The table gives the minimum direct gap and electron affinity calculated for 9 films with (110) faces. The calculations were performed with CP2K 2026.2 at the PBE+D3(BJ) level.

```
crystal        crystal structure             film  minimum direct gap (eV)  electron affinity (eV)
LiCl(110)              rock salt            7.2 Å                     5.12                    1.72
KF(110)                rock salt            9.4 Å                     4.60                    0.94
RbKIBr(110)               P4/mmm           14.1 Å                     4.10                    1.66
SiC(110)             zinc blende  7.7 Å, H-capped                     2.41                    2.86
Ge(110)                  diamond  4.0 Å, H-capped                     2.12                    3.13
In2Si2O7(110)               C2/m            5.1 Å                     1.97                    5.51
GeSn(110)            zinc blende  4.3 Å, H-capped                     1.77                    3.39
CuI(110)             zinc blende            8.4 Å                     1.73                    2.95
LiGaO2(110)               P4/mmm            8.5 Å                     1.07                    5.03
```

Of all entries, In2Si2O7(110) shows the largest electron affinity (5.51 eV) and KF(110) the smallest (0.94 eV). In most cases, the minimum direct gap is smaller where the electron affinity is larger. An exception is found for In2Si2O7(110) and CuI(110). The electron affinity of In2Si2O7(110) is larger (5.51 eV against 2.95 eV), yet its minimum direct gap is larger (1.97 eV against 1.73 eV).